The table lists surface energy, work function, density of states near the Fermi level and net spin moment per atom for 15 films that contain palladium. All values were calculated at the PBE level with VASP.

```
crystal         crystal structure    film  surface energy (J/m²)  work function (eV)  DOS within 0.2 eV of the Fermi level (states/eV per atom)  net moment per atom (μB)
FeCoPd(100)                  I4mm   7.0 Å                  1.896                 4.3                                                      0.942                      1.71
FePd(11-20)               WC type   8.2 Å                  1.530                 4.4                                                      0.855                      1.68
CoNiPd(11-20)                P3m1   6.6 Å                  1.744                 4.5                                                      1.202                      0.99
Co6Pd(100)                   C2/m  12.6 Å                  2.098                 4.6                                                      1.143                      1.53
Fe3CoNiPd(010)               Amm2   5.6 Å                  2.093                 4.6                                                      1.103                      1.93
Fe3Pd2Pt(110)              P4/mmm   7.7 Å                  1.896                 4.7                                                      0.989                      1.70
FeCo2Pd(110)                 P4mm   3.7 Å                  1.964                 4.7                                                      1.005                      1.75
MnCoPd2(110)                 Pmmm   8.9 Å                  1.445                 4.7                                                      0.995                      1.63
MnCoNiPd(110)                Pmm2   4.3 Å                  1.611                 4.7                                                      1.085                      1.69
Co2Pd(110)                 I4/mmm   9.4 Å                  1.898                 4.8                                                      1.068                      1.33
FePd3(110)                   Pmmm   8.9 Å                  1.389                 4.9                                                      0.842                      1.03
CoPd(100)                    C2/m   4.4 Å                  1.525                 4.9                                                      1.381                      1.16
Ni3Pd(100)                   Pmmn   4.2 Å                  1.584                 5.0                                                      1.870                      0.60
CoPd3(111)             Cu3Au type   4.5 Å                  1.365                 5.1                                                      1.524                      0.78
NiPdPt2(110)                 Pmmm   8.9 Å                  1.483                 5.4                                                      1.686                      0.40
```

In most cases, the larger the work function, the smaller the net spin moment per atom. Fe3Pd2Pt(110) and CoNiPd(11-20) do not follow this tendency. The work function of Fe3Pd2Pt(110) is larger (4.7 eV vs. 4.5 eV), yet its net spin moment per atom is larger than that of CoNiPd(11-20) (1.70 μB vs. 0.99 μB). The largest value of net spin moment per atom belongs to Fe3CoNiPd(010) (1.93 μB), the smallest to NiPdPt2(110) (0.40 μB).